Below are mean nearest-neighbour distance and surface energy for 14 films with (100) faces that contain tellurium. All values come from PET-MAD-S 1.6 calculations run in UPET.

| crystal | crystal structure | film | mean nearest-neighbour distance (Å) | surface energy (J/m²) |
|---|---|---|---|---|
| LaAlTe3(100) | I-4m2 | 4.4 Å | 2.7800 | 0.374 |
| Bi2TeO2(100) | I4/mmm | 3.9 Å | 2.3047 | 0.384 |
| InTe(100) | I4/mcm | 8.6 Å | 2.9706 | 0.152 |
| GeTe(100) | rock salt | 18.0 Å | 2.7824 | 0.059 |
| IrTe2(100) | C2/m | 10.0 Å | 2.5896 | 0.544 |
| Cd4HgTe5(100) | I-4 | 5.1 Å | 2.7180 | 0.404 |
| Pb6TeSe2S3(100) | C2/m | 19.2 Å | 2.8586 | 0.364 |
| Ga2TeS2(100) | I4_1md | 7.2 Å | 2.3834 | 0.516 |
| Ru2Sb2TeS(100) | P2_1 | 11.9 Å | 2.4741 | 1.051 |
| ZnCd2Te3(100) | I-4m2 | 6.8 Å | 2.7069 | 0.330 |
| Cd4HgTe4Se(100) | Imm2 | 6.8 Å | 2.7301 | 0.293 |
| Na2LiTe3(100) | Cmcm | 14.1 Å | 3.0200 | 0.342 |
| Cd6TeS5(100) | C2 | 18.9 Å | 2.5387 | 0.454 |
| SnPbTeS(100) | Pmmn | 4.4 Å | 2.7312 | 0.186 |

The surface energy ranges from 0.059 J/m² for GeTe(100) to 1.051 J/m² for Ru2Sb2TeS(100). In general, the surface energy decreases as the mean nearest-neighbour distance increases, though not in every case. Compare IrTe2(100) and Bi2TeO2(100). With 2.5896 Å, the mean nearest-neighbour distance of IrTe2(100) is larger than the 2.3047 Å of Bi2TeO2(100), yet its surface energy, 0.544 J/m², is higher than 0.384 J/m².